The table below lists the maximum atomic spin moments of 11 crystals of space group Pnma, calculated with PBE in GPAW. The mean atomic mass requires no calculation of the crystal, as it is fixed by the chemical formula.

| crystal | mean atomic mass (u) | max. spin moment of an atom (μB) |
|---|---|---|
| MnCuAs | 64.47 | 3.45 |
| NbMnP | 59.61 | 1.11 |
| Co2Si | 48.65 | 0.40 |
| MnCoP | 48.28 | 2.68 |
| MnNiP | 48.20 | 2.27 |
| LaVO3 | 47.57 | 1.71 |
| MnCoSi | 47.32 | 2.84 |
| MnP | 42.96 | 1.45 |
| YCrO3 | 37.78 | 2.65 |
| MnB | 32.87 | 1.89 |
| CaMnO3 | 28.60 | 2.69 |

No crystal in the table exceeds the maximum atomic spin moment of MnCuAs, which is 3.45 μB, and none falls below that of Co2Si, which is 0.40 μB. In this table, the maximum atomic spin moment shows no clear dependence on the mean atomic mass.